A table of computed elastic constant C44 and volume per atom for crystals of space group Pm-3m

Computed values of the elastic constant C44 and volume per atom are given for 8 crystals of space group Pm-3m. We used MACE-MPA-0+D3(BJ) within MACE.

\begin{tabular}{lrr}
\hline
crystal & C44 (GPa) & volume per atom (Å³) \\
\hline
Sr3ZnO4 & 56.7 & 15.6 \\
CaSn3Se4 & 10.2 & 26.4 \\
Ca3GeO & 51.0 & 21.1 \\
CaSn3S4 & 11.9 & 24.0 \\
Ca3ZnO4 & 73.8 & 12.8 \\
CaSn3Se3S & 10.9 & 25.9 \\
Ca3SiO & 48.1 & 20.9 \\
K8SeO3 & 3.2 & 25.4 \\
\hline
\end{tabular}

Among these crystals, the volume per atom is largest for CaSn3Se4 (26.4 Å³). It is smallest for Ca3ZnO4 (12.8 Å³). In most cases, the crystals with a larger volume per atom have a lower elastic constant C44. Compare CaSn3Se4 with K8SeO3. The volume per atom is larger for CaSn3Se4 (26.4 Å³ against 25.4 Å³). The elastic constant C44 is higher for CaSn3Se4 (10.2 GPa against 3.2 GPa). We separate the 3 crystals that contain selenium from the rest. Their mean volume per atom is 25.9 Å³, against 18.9 Å³ for the others.